The following table contains calculated density of states near the Fermi level and net spin moment per atom for 11 crystals that contain selenium. The calculations used LDA as implemented in SIESTA. Before these calculations, the structures had been relaxed with PBE+D3(BJ).

\begin{tabular}{lrrr}
\hline
crystal & structure & DOS within 0.2 eV of the Fermi level (states/eV per atom) & net moment per atom (μB) \\
\hline
VSnSe4 & P-3m1 & 0.466 & 0.185 \\
VReSeS3 & P3m1 & 0.956 & 0.014 \\
VInSe4 & P2/m & 0.571 & 0.045 \\
VReSe2S2 & P-6m2 & 0.877 & 0.053 \\
HfVSe4 & P2/m & 0.528 & 0.184 \\
ReWSe3S & P3m1 & 0.623 & 0.000 \\
VSe2 & CdI2 type & 0.801 & 0.000 \\
VSn2Se6 & P-3m1 & 0.391 & 0.133 \\
VPtSe4 & P-3m1 & 0.449 & 0.205 \\
VMoSe4 & P-6m2 & 0.353 & 0.127 \\
TaReSeS3 & P3m1 & 0.734 & 0.000 \\
\hline
\end{tabular}

The density of states near the Fermi level is highest for VReSeS3, at 0.956 states/eV per atom, and lowest for VMoSe4, at 0.353 states/eV per atom. The table shows a tendency for the net spin moment per atom and the density of states near the Fermi level to vary in opposite directions.

Although VSnSe4 has a larger net spin moment per atom than VMoSe4 (0.185 μB and 0.127 μB), its density of states near the Fermi level of 0.466 states/eV per atom is higher than the 0.353 states/eV per atom of VMoSe4. The 4 crystals that contain rhenium have a mean density of states near the Fermi level of 0.797 states/eV per atom, the others a mean of 0.508 states/eV per atom.